**Calculated maximum gap near the Fermi level, distance to the site's neighbours and change in volume per atom for point defects in crystals that contain carbon**

The table gives calculated values of the maximum gap near the Fermi level, distance to the site's neighbours and change in volume per atom for 7 point defects in crystals that contain carbon. The calculations were done in the unnamed plane-wave code with r2SCAN.

```
crystal,crystal structure,defect,max. gap near the Fermi level (eV),mean distance to neighbours (Å),change in volume (%)
LiC,Immm,"Mg-doped, −1% biaxial strain in the (001) plane, cell of 64 atoms",3.56,2.3374,0.563
Hf2CN4,P-3m1,"Sn-doped, cell of 28 atoms",2.06,2.0836,0.697
Ge3C5,P-43m,"B-doped, cell of 64 atoms",1.39,1.7403,-1.595
Al2CS,R3m,"P-doped, cell of 64 atoms",1.15,2.3257,1.335
TiSiC2,P3m1,"P-doped, cell of 48 atoms",0.73,2.3005,2.157
SiC,R3m,3.12% O,0.45,2.1510,0.449
In2CS,R3m,"Si-doped, cell of 52 atoms",0.33,1.7863,-0.946
```

Of the crystals in the table, P-doped TiSiC2 has the largest change in volume per atom, at 2.157 %, and B-doped Ge3C5 has the smallest change in volume per atom, at -1.595 %. The change in volume per atom and the distance to the site's neighbours seem to follow each other: in most cases, a crystal with a larger change in volume per atom also has a larger distance to the site's neighbours. An exception is P-doped TiSiC2: its change in volume per atom is larger than that of Mg-doped LiC (2.157 % against 0.563 %), yet its distance to the site's neighbours is smaller (2.3005 Å against 2.3374 Å).